### Crystals that contain iron: calculated volume per atom and net spin moment per atom

This table contains 9 crystals that contain iron. Their volume per atom and net spin moment per atom were computed in VASP 6.6.1 with PBE. The mean atomic mass is included for reference and follows from the formula rather than from the calculations.

| crystal | mean atomic mass (u) | volume per atom (Å³) | net moment per atom (μB) |
|---|---|---|---|
| Fe3Co2 (P4/mmm) | 57.08 | 11.51 | 2.296 |
| GaFe3Mo3Ge (Pm) | 74.72 | 13.93 | 0.775 |
| Lu3Fe4Ge4 (Immm) | 94.44 | 16.61 | 0.000 |
| Hf4FeSb2 (I4/mcm) | 144.76 | 21.90 | 0.081 |
| Lu4Mn5Fe3 (P6_3/mmc) | 95.18 | 15.23 | 0.460 |
| Zr6Be15Fe8 (Fm-3m) | 38.94 | 11.66 | 0.470 |
| Fe3Co (Cu3Au type) | 56.62 | 11.63 | 2.293 |
| LuFeGeSn3 (Cmmm) | 109.93 | 22.16 | 0.000 |
| SrCrFeAsO6 (R3) | 36.64 | 12.65 | 0.300 |

The 3 crystals that contain lutetium have a mean net spin moment per atom of 0.153 μB. For the others, the mean is 1.036 μB. Where the net spin moment per atom is larger, the volume per atom is mostly smaller. This tendency is not followed by GaFe3Mo3Ge and Zr6Be15Fe8. Although GaFe3Mo3Ge has the larger net spin moment per atom (0.775 μB, compared with 0.470 μB for Zr6Be15Fe8), its volume per atom of 13.93 Å³ is larger than the 11.66 Å³ of Zr6Be15Fe8.

Densities calculated with PBE are usually slightly too low, since the volumes are usually slightly larger than measured ones.